### Comparing Young's modulus and lattice parameter c across crystals of space group Amm2 that contain selenium

The table gives calculated Young's modulus and lattice parameter c for 14 crystals of space group Amm2 that contain selenium. The calculations were done in LAMMPS 22 Jul 2025 at the Stillinger-Weber level.

```
crystal	Young's modulus (GPa)	c (Å)
Hg4TeSeS2	51.1	12.1958
ZnHg3TeSe2S	53.8	12.0775
Cd4Te3Se	56.7	12.7610
CdHg3TeSeS2	57.1	12.2037
ZnCd3Te2Se2	65.2	12.4225
Cd7HgTe2Se6	66.1	12.3394
Zn2CdHg5Se4S4	68.1	11.7940
CdHg3SeS3	68.9	11.8174
Zn4Te3Se	69.1	12.0105
Zn7HgTe2Se6	78.3	11.7225
Cd4TeSeS2	78.7	12.1222
Zn2Cd2TeSeS2	85.5	11.7321
Zn4TeSe3	87.3	11.6013
Zn4TeSe2S	89.6	11.4764
```

Of all the crystals in the table, Zn4TeSe2S has the highest Young's modulus (89.6 GPa) and Hg4TeSeS2 the lowest (51.1 GPa). Crystals with a larger lattice parameter c mostly have a lower Young's modulus. This does not hold for Cd7HgTe2Se6 and ZnHg3TeSe2S, though: the lattice parameter c of Cd7HgTe2Se6 is larger (12.3394 Å compared with 12.0775 Å), yet its Young's modulus is higher than that of ZnHg3TeSe2S (66.1 GPa compared with 53.8 GPa). ZnHg3TeSe2S (12.0775 Å) and Cd4TeSeS2 (12.1222 Å) hardly differ in lattice parameter c. Their Young's moduli, however, are 53.8 GPa and 78.7 GPa.